### Table of maximum atomic spin moment, Poisson's ratio and degree of spin polarisation near the Fermi level for crystals that contain chromium

This table gives calculated maximum atomic spin moment, Poisson's ratio and degree of spin polarisation near the Fermi level for 7 crystals that contain chromium. The method is r2SCAN, and the calculations were done in VASP 6.6.1.

| crystal | max. spin moment of an atom (μB) | Poisson's ratio | degree of spin polarisation (%) |
|---|---|---|---|
| BaCrO3 (cubic perovskite) | 2.106 | 0.3018 | 100.0 |
| CrTe (rock salt) | 3.952 | 0.2769 | 100.0 |
| HfCrC2 (P4/mmm) | 2.432 | 0.2782 | 83.4 |
| HfCrN2 (P4/mmm) | 3.023 | 0.2213 | 38.2 |
| TiCr3N4 (Pm-3m) | 2.783 | 0.2140 | 21.0 |
| HfCr3N4 (Pm-3m) | 2.873 | 0.2107 | 17.9 |
| Hf3CrN4 (Pm-3m) | 3.361 | 0.2287 | 17.4 |

The Poisson's ratio ranges from 0.2107 for HfCr3N4 to 0.3018 for BaCrO3. The Poisson's ratio mostly follows the degree of spin polarisation near the Fermi level. A higher degree of spin polarisation near the Fermi level usually comes with a higher Poisson's ratio. Compare TiCr3N4 with Hf3CrN4. With 21.0 % against 17.4 %, TiCr3N4 has the higher degree of spin polarisation near the Fermi level. Its Poisson's ratio, however, is lower, at 0.2140 against 0.2287. The 4 crystals that contain nitrogen have a mean Poisson's ratio of 0.2187. For the others, the mean is 0.2856.